This table holds 9 crystals that contain copper. Each row gives the Fermi velocity, density of states near the Fermi level and maximum zone-centre phonon frequency without LO shift, calculated with PBEsol in VASP 6.6.1.

```
crystal,structure,mean Fermi velocity (×10⁵ m/s),DOS within 0.2 eV of the Fermi level (states/eV per atom),"max. phonon at Γ, no LO shift (cm⁻¹)"
Li2CuPb,F-43m,10.12,0.26,359
NbAlCu2,Heusler,2.97,0.73,271
AlCuRh2,Pmm2,4.49,0.56,335
CuAgPdSb,F-43m,8.45,0.28,148
Cu2AgRu,I-4m2,1.73,1.03,240
In2Cu,antifluorite,12.74,0.34,159
CuSi,CsCl type,11.93,0.39,159
CuAu2Sn,Heusler,9.24,0.27,129
Cu2SeS,P-6m2,4.77,0.67,222
```

At the top of the density of states near the Fermi level scale stands Cu2AgRu, with 1.03 states/eV per atom. At the bottom stands Li2CuPb, with 0.26 states/eV per atom. The density of states near the Fermi level and the Fermi velocity tend to move in opposite directions. A higher density of states near the Fermi level usually goes with a lower Fermi velocity. Li2CuPb has a density of states near the Fermi level of 0.26 states/eV per atom and a Fermi velocity of 10.12 ×10⁵ m/s. In2Cu has a higher density of states near the Fermi level, 0.34 states/eV per atom. Its Fermi velocity, 12.74 ×10⁵ m/s, is nonetheless higher. This pair goes against the trend.